Calculated degree of spin polarisation near the Fermi level and maximum atomic spin moment of crystals of space group Amm2

This table records the degree of spin polarisation near the Fermi level and maximum atomic spin moment calculated for 16 crystals of space group Amm2. VASP 6.6.1 was used with PBEsol throughout. The calculations used structures previously relaxed with PBE. No calculation was needed for the mean atomic mass, which followed from the formula.

| crystal | degree of spin polarisation (%) | max. spin moment of an atom (μB) | mean atomic mass (u) |
|---|---|---|---|
| Fe3CoNiPd | 66.21 | 2.82 | 65.3 |
| Fe4CoNi | 65.53 | 2.71 | 56.8 |
| MnFeCoPd | 62.62 | 3.54 | 69.0 |
| MnFeCoNi | 60.75 | 3.22 | 57.1 |
| Co9Cu | 59.90 | 1.62 | 59.4 |
| Fe3CoNiPt | 58.77 | 2.77 | 80.0 |
| VMoO5 | 57.68 | 0.48 | 32.4 |
| MnFeCoPt | 54.24 | 3.50 | 91.2 |
| Co3PtSi2Ge2 | 44.16 | 0.49 | 71.7 |
| MgMnSn2H6 | 39.67 | 2.67 | 32.3 |
| MgFeSn2H6 | 34.90 | 1.59 | 32.4 |
| FeCoB2 | 33.01 | 0.98 | 34.1 |
| Co2Cu3AgSn2 | 32.85 | 0.84 | 81.7 |
| Zr2VRu3Si3 | 14.89 | 0.83 | 69.0 |
| NbMoO5 | 10.92 | 0.49 | 38.4 |
| Al3CoCuRu | 7.89 | 0.38 | 50.7 |

Crystals with a higher degree of spin polarisation near the Fermi level mostly had a larger maximum atomic spin moment as well. VMoO5 and FeCoB2 went against this. With a degree of spin polarisation near the Fermi level of 57.68 %, VMoO5 exceeded FeCoB2, at 33.01 %, yet the maximum atomic spin moment of VMoO5 was 0.48 μB and thus smaller than the 0.98 μB of FeCoB2.

Whether every crystal listed can actually be made was not shown by these calculations. Some exist only on paper.